### Table of bulk modulus, longitudinal speed of sound and volume per atom for crystals of the Cu3Au type that contain silver

The table gives calculated values for 7 crystals of the Cu3Au type that contain silver. It shows the bulk modulus, longitudinal speed of sound and volume per atom. We used r2SCAN in VASP 6.6.1 for all of them.

\begin{tabular}{lrrr}
\hline
crystal & bulk modulus (GPa) & longitudinal speed of sound (km/s) & volume per atom (Å³) \\
\hline
InAg3 & 93.0 & 3.55 & 18.398 \\
Ag3Pt & 137.0 & 3.82 & 16.666 \\
MnAg3 & 100.3 & 3.96 & 17.120 \\
NiAg3 & 123.7 & 4.03 & 15.529 \\
CuAg3 & 115.5 & 4.10 & 15.941 \\
AgPt3 & 222.6 & 4.13 & 15.667 \\
Cu3Ag & 145.4 & 4.70 & 12.971 \\
\hline
\end{tabular}

InAg3 has the largest volume per atom in the table, at 18.398 Å³. Cu3Ag has the smallest volume per atom, at 12.971 Å³. There is a trend in the table. Crystals with a larger volume per atom tend to have a lower longitudinal speed of sound. MnAg3 does not fit the trend when compared with Ag3Pt. It has the larger volume per atom of the two (17.120 Å³ and 16.666 Å³). However, its longitudinal speed of sound is higher (3.96 km/s and 3.82 km/s).